# Elastic constant C11, elastic constant C12 and volume per atom, crystals that contain bromine

The table lists elastic constant C11, elastic constant C12 and volume per atom for 8 crystals that contain bromine, calculated with PBE in GPAW.

\begin{tabular}{lrrrr}
\hline
crystal & structure & C11 (GPa) & C12 (GPa) & volume per atom (Å³) \\
\hline
CsBaBr2Cl & P4/mmm & 35.5 & 4.3 & 48.545 \\
YBr3 & ReO3 type & 76.1 & 6.1 & 43.508 \\
Cs2Cd2Br3Cl3 & P-6m2 & 19.5 & 7.4 & 35.081 \\
Rb2CaZnBr6 & Fm-3m & 38.4 & 16.4 & 33.570 \\
Cd3Br4F2 & I4/mmm & 38.2 & 18.8 & 31.286 \\
CuAgBr2 & R3m & 41.3 & 25.5 & 27.191 \\
CuBr & zinc blende & 51.3 & 38.4 & 23.707 \\
Cu4Br3Cl & Pm-3m & 62.0 & 47.9 & 19.232 \\
\hline
\end{tabular}

Volume per atom and elastic constant C12 give exactly opposite rankings, without exception.

These calculations do not show whether all of these crystals can be made. Some exist only on paper.